**Computed surface energy, electron affinity and ionisation energy of films that contain strontium**

The table below covers 7 films that contain strontium. Its columns give the surface energy, electron affinity and ionisation energy. None of these values was measured. They come from r2SCAN calculations in VASP.

```
crystal,crystal structure,film,surface energy (J/m²),electron affinity (eV),ionisation energy (eV)
SrGe2(11-20),CdI2 type,4.1 Å,0.67,3.593,3.68
SrHfO3(001),Pnma,8.6 Å,1.50,1.934,5.98
SrHBr(100),P4/nmm,6.3 Å,0.56,1.241,5.50
SrC2(110),I4/mmm,11.6 Å,0.42,2.788,4.84
SrHfSb2(11-20),R-3m,4.2 Å,0.62,3.235,4.41
SrSe(110),rock salt,13.2 Å,0.81,1.951,4.30
BaSrSi4(110),C222_1,20.0 Å,0.89,3.279,3.33
```

Of all crystals here, SrHfO3(001) has the highest ionisation energy: 5.98 eV. BaSrSi4(110) has the lowest ionisation energy: 3.33 eV. The electron affinity and the ionisation energy mostly move in opposite directions here. Where the electron affinity is larger, the ionisation energy is usually lower. Compare SrGe2(11-20) with BaSrSi4(110). The electron affinity is 3.593 eV for SrGe2(11-20) and 3.279 eV for BaSrSi4(110). By the tendency, you would expect the opposite of what we find: the ionisation energy of SrGe2(11-20) is higher, 3.68 eV against 3.33 eV. Compare SrHfSb2(11-20) with BaSrSi4(110). The electron affinity is almost equal (3.235 eV and 3.279 eV). The ionisation energy is not: 4.41 eV for SrHfSb2(11-20), 3.33 eV for BaSrSi4(110).